### Crystals that contain copper: effective electron mass and volume per atom

The rows hold 7 crystals that contain copper. Their effective electron mass and volume per atom are calculated values, obtained with r2SCAN in the unnamed code. The mean atomic mass was not computed. It is read off the chemical formula.

| crystal | electron mass (mₑ) | volume per atom (Å³) | mean atomic mass (u) |
|---|---|---|---|
| Sc2InCu3O6 (C2/m) | 0.75 | 13.06 | 40.95 |
| Na6CuAuO4 (Cmmm) | 1.38 | 17.22 | 38.54 |
| Cu2Ag2SO (Cmm2) | 0.64 | 18.40 | 65.15 |
| Li2CuPS4 (I-4) | 1.26 | 18.63 | 29.58 |
| NbCu3Se3S (R3m) | 1.10 | 22.16 | 69.06 |
| CaCu2SnSe3S (Cm) | 0.17 | 24.80 | 69.36 |
| Na3CuI4 (P-43m) | 0.32 | 39.37 | 80.01 |

Where the volume per atom is larger, the mean atomic mass is mostly higher too. Compare Li2CuPS4 with Sc2InCu3O6. The volume per atom is 18.63 Å³ for Li2CuPS4 and 13.06 Å³ for Sc2InCu3O6. The mean atomic mass is 29.58 u and 40.95 u. So Li2CuPS4 has the larger volume per atom and yet the lower mean atomic mass.